**Results for point defects in crystals that contain oxygen: maximum atomic spin moment and maximum gap near the Fermi level**

Collected below are the maximum atomic spin moment and maximum gap near the Fermi level of 14 point defects in crystals that contain oxygen, obtained from HSEsol calculations carried out with the unnamed plane-wave code. Geometries were taken from an earlier relaxation with PBEsol.

```
crystal,crystal structure,defect,max. spin moment of an atom (μB),max. gap near the Fermi level (eV)
LiAlO2,R-3m,"Al vacancy, cell of 63 atoms",0.394,6.909
SiO2,rutile,"3.12% N, +1% biaxial strain in the (001) plane",0.597,4.403
La5YO9,Cm,"Li interstitial, cell of 31 atoms",0.031,4.063
ZrHf2TiO8,P-42m,"Ta-doped, cell of 48 atoms",0.360,4.046
Zr3HfO8,I-42m,"Nb-doped, cell of 24 atoms",0.475,3.251
HfO2,Pca2_1,"Nb-doped, cell of 24 atoms",0.473,3.222
YAlGaInO6,R3,"Sn-doped, cell of 40 atoms",0.174,2.707
MgZnO2,R3m,"Mg vacancy, cell of 27 atoms",0.578,2.552
MnCr2O4,spinel,"O vacancy (site 2 of 2), cell of 27 atoms",4.065,2.534
CaZn5O6,P3m1,"Zn vacancy (site 3 of 5), cell of 35 atoms",0.457,2.367
HfTiO4,Pc,"Ti vacancy, cell of 23 atoms",0.762,2.103
MgZn4Cd3O8,Cm,25% Cu,0.743,1.805
Li2V2MnFeO8,C2/m,"O vacancy (next to 1 Fe, 1 Li and 1 V), cell of 41 atoms",4.050,1.653
ZrTiPb2O6,Pmm2,"Ti-on-Pb antisite, cell of 30 atoms",0.754,1.611
```

The maximum gap near the Fermi level ranges from 1.611 eV for the Ti-on-Pb antisite in ZrTiPb2O6 to 6.909 eV for the Al vacancy in LiAlO2. Crystals with a larger maximum atomic spin moment tend to have a smaller maximum gap near the Fermi level. Counter to this trend, the maximum atomic spin moment of SiO2 with 3.12% N (0.597 μB) is larger than that of Sn-doped YAlGaInO6 (0.174 μB), and yet the maximum gap near the Fermi level of SiO2 with 3.12% N (4.403 eV) is larger than that of Sn-doped YAlGaInO6 (2.707 eV).